For 12 crystals that contain carbon, the table reports densities of states near the Fermi level as obtained from calculations with LDA (VWN). These calculations were carried out in FLEUR. Before these calculations, all structures had been relaxed with r2SCAN. Unlike the other columns, the mean atomic mass comes from the formula alone.

| crystal | structure | mean atomic mass (u) | DOS within 0.2 eV of the Fermi level (states/eV per atom) |
|---|---|---|---|
| TiAlCN | R3m | 25.2 | 0.069 |
| Nb3V2CN4 | Amm2 | 44.9 | 0.425 |
| Nb2VCN2 | I4mm | 46.1 | 0.750 |
| Zn2Ni6C | Fm-3m | 55.0 | 0.197 |
| Nb2AlC | P6_3/mmc | 56.2 | 0.406 |
| TiTaNb2C4 | P2/m | 57.8 | 0.349 |
| HfAlCN | R3m | 57.9 | 0.047 |
| TaNb2CN2 | P-3m1 | 67.8 | 0.437 |
| HfTaNb2C4 | R3m | 74.2 | 0.310 |
| Zr2TeC | P6_3/mmc | 80.5 | 0.249 |
| ZrHf3AsC3 | Pmmm | 92.2 | 0.236 |
| Ta2W3C2N3 | Amm2 | 97.9 | 0.192 |

No systematic trend links the mean atomic mass to the density of states near the Fermi level in this set.